Defect formation energy and maximum shift of a host atom of point defects in crystals that contain magnesium

The data set covers 14 point defects in crystals that contain magnesium. For each of them the table gives the defect formation energy and maximum shift of a host atom, calculated with MACE-MPA-0 in MACE.

\begin{tabular}{lrrrr}
\hline
crystal & crystal structure & defect & defect formation energy (eV) & max. shift of a host atom (Å) \\
\hline
Mg3BiSb & P3m1 & Bi interstitial, −0.8\% biaxial strain in the (0001) plane, cell of 46 atoms & 1.89 & 0.22 \\
Mg5ZnO6 & Cm & O vacancy (site 2 of 6), cell of 35 atoms & 6.84 & 0.07 \\
MgTe & Cmc2\_1 & Mg vacancy, +1.5\% biaxial strain in the (10-10) plane, cell of 31 atoms & 2.15 & 0.11 \\
MgPd & CsCl type & Mg-on-Pd antisite, cell of 32 atoms & 0.04 & 0.10 \\
Mg5CdO6 & C2/m & Mg vacancy (site 1 of 3), cell of 23 atoms & 6.87 & 0.15 \\
LiMgN & Pnma & Mg vacancy, cell of 23 atoms & 3.05 & 2.31 \\
Mg2In3Ag3 & P-6m2 & Ag interstitial, cell of 25 atoms & 0.98 & 1.64 \\
MgSi2 & R-3m & O interstitial, cell of 49 atoms & -4.41 & 0.32 \\
Mg2AgPt & P4/mmm & Pt vacancy, cell of 31 atoms & 1.77 & 0.06 \\
MgZn2CdS4 & P3m1 & Mg-on-S antisite (next to 1 Mg and 3 Zn), cell of 32 atoms & 3.81 & 0.51 \\
MgZnAg6 & P4/mmm & Mg interstitial, cell of 33 atoms & 0.93 & 2.86 \\
RbMg2AsSe & I-4m2 & As vacancy, −1\% biaxial strain in the (001) plane, cell of 24 atoms & 2.77 & 0.83 \\
Mg2ZnO3 & C2/m & O vacancy (site 1 of 2), cell of 35 atoms & 6.13 & 0.46 \\
Mg14SnSb & Amm2 & Sb-on-Mg antisite (site 5 of 7), cell of 32 atoms & -0.30 & 0.22 \\
\hline
\end{tabular}

In this table the Mg vacancy in Mg5CdO6 reaches the highest defect formation energy, 6.87 eV, while the O interstitial in MgSi2 has the lowest defect formation energy, −4.41 eV. The maximum shift of a host atom and the defect formation energy do not follow each other in any clear way here. The defects are neutral, and their energies are for atoms exchanged with the pure elements.